## Computed mean nearest-neighbour distance and density of crystals of three elements

For 17 crystals of three elements, the mean nearest-neighbour distance and density were calculated at the PBEsol level in VASP. The results are tabulated below.

| crystal | mean nearest-neighbour distance (Å) | density (g/cm³) |
|---|---|---|
| TiGe3O8 (P-4m2) | 1.732 | 2.5 |
| CrPbO4 (Pnma) | 1.778 | 5.9 |
| LiCS2 (P2_1/c) | 1.834 | 2.1 |
| Re2MoO9 (P-3m1) | 1.878 | 6.3 |
| Ga4PN3 (Amm2) | 2.010 | 5.5 |
| Al7GaN8 (P4/mmm) | 2.018 | 4.6 |
| Zr3NbO8 (Amm2) | 2.059 | 6.3 |
| Na2LiF3 (Immm) | 2.157 | 2.8 |
| Ni7PtSi8 (Cm) | 2.280 | 7.0 |
| TiCo8Mo3 (P-4m2) | 2.427 | 9.6 |
| GaNi2Cu (Heusler) | 2.446 | 9.2 |
| Ti3MoSi8 (C222) | 2.511 | 4.7 |
| Mg3Pd3As4 (P-43m) | 2.545 | 5.5 |
| HfMoSi4 (Cmme) | 2.610 | 7.4 |
| RbHgBr3 (cubic perovskite) | 2.989 | 5.2 |
| CaAlIn (Imma) | 3.038 | 4.3 |
| Ba2Cl3F (Pn-3m) | 3.045 | 3.8 |

The density did not follow the mean nearest-neighbour distance in any evident way.